Computed density of states near the Fermi level and defect formation energy of point defects in crystals that contain zirconium

Here you will find calculated values of the density of states near the Fermi level and defect formation energy for 11 point defects in crystals that contain zirconium. The calculations were done with r2SCAN+D3(BJ) in GPAW.

| crystal | crystal structure | defect | DOS within 0.4 eV of the Fermi level (states/eV per atom) | defect formation energy (eV) |
|---|---|---|---|---|
| ZrTaS4 | P2/m | Ta-on-Zr antisite, cell of 24 atoms | 0.39 | 1.824 |
| ZrWMo2S8 | Pmm2 | S-on-Mo antisite (site 2 of 2), cell of 24 atoms | 0.36 | 5.655 |
| ZrTeSe | P3m1 | Se vacancy, cell of 26 atoms | 0.33 | 3.754 |
| Zr2Pt3Se7S3 | P3m1 | Zr vacancy (next to 6 Se), cell of 44 atoms | 0.26 | 8.139 |
| ZrTaSnSe6 | P3m1 | Se interstitial, cell of 37 atoms | 0.26 | 2.046 |
| ZrPtTeSe3 | P3m1 | Se vacancy (site 2 of 3), cell of 23 atoms | 0.25 | 1.796 |
| ZrHfTe2S2 | Pm | H interstitial, cell of 25 atoms | 0.24 | 0.988 |
| ZrHfTe2Se2 | P-3m1 | Zr-on-Hf antisite, cell of 24 atoms | 0.22 | −0.196 |
| ZrHfTeSe3 | P3m1 | Hf-on-Zr antisite, cell of 24 atoms | 0.16 | 0.096 |
| ZrSnSe4 | P2/m | Se-on-Sn antisite, cell of 24 atoms | 0.11 | 1.780 |
| ZrCl3 | P6_3/mcm | Zr vacancy, cell of 23 atoms | 0.01 | −6.993 |

As a general tendency, the defect formation energy is higher where the density of states near the Fermi level is higher. Compare the Ta-on-Zr antisite in ZrTaS4 with the Zr vacancy in Zr2Pt3Se7S3. Although the Ta-on-Zr antisite in ZrTaS4 has the higher density of states near the Fermi level (0.39 states/eV per atom, against 0.26 states/eV per atom for the Zr vacancy in Zr2Pt3Se7S3), its defect formation energy of 1.824 eV is lower than the 8.139 eV of the Zr vacancy in Zr2Pt3Se7S3. The same kind of exception appears for the Zr-on-Hf antisite in ZrHfTe2Se2 and the Se-on-Sn antisite in ZrSnSe4. Although the Zr-on-Hf antisite in ZrHfTe2Se2 has the higher density of states near the Fermi level, with 0.22 states/eV per atom against 0.11 states/eV per atom, the defect formation energy of the Zr-on-Hf antisite in ZrHfTe2Se2 is lower, at −0.196 eV compared with 1.780 eV for the Se-on-Sn antisite in ZrSnSe4. Of all crystals in the table, the Ta-on-Zr antisite in ZrTaS4 has the highest density of states near the Fermi level (0.39 states/eV per atom) and the Zr vacancy in ZrCl3 the lowest (0.01 states/eV per atom). For the 4 crystals in the table that contain sulfur, the density of states near the Fermi level averages 0.31 states/eV per atom, while the remaining crystals average 0.19 states/eV per atom.

The energies listed are for neutral defects. Atoms added or removed are exchanged with the pure elements.